Band gap and lattice parameter a for crystals of space group Imm2 that contain sulfur

For 9 crystals of space group Imm2 that contain sulfur I ran r2SCAN+D3(BJ)-ATM calculations in the unnamed code. The table gives the resulting band gap and lattice parameter a.

```
crystal,band gap (eV),a (Å)
ZnHg2TeS2,0.21,4.227
Mg2ZnCd2S5,2.56,4.000
Mg2Zn2CdS5,2.70,3.925
MgZn4S5,2.95,3.830
MgZn4S3O2,1.36,3.598
Zr3SnS8,0.19,3.583
Nb3SnS8,0.00,3.411
Mo3SnS8,0.00,3.259
W3SnS8,0.00,3.250
```

ZnHg2TeS2 has the largest lattice parameter a in the table, 4.227 Å. W3SnS8 has the smallest, 3.250 Å. The lattice parameter a and the band gap tend to rise together in this table. One exception: ZnHg2TeS2 has a larger lattice parameter a than MgZn4S5, 4.227 Å against 3.830 Å, but its band gap is smaller, 0.21 eV against 2.95 eV.

Whether each of these crystals can be made is open. Calculations of this kind do not answer it, and some crystals are purely theoretical.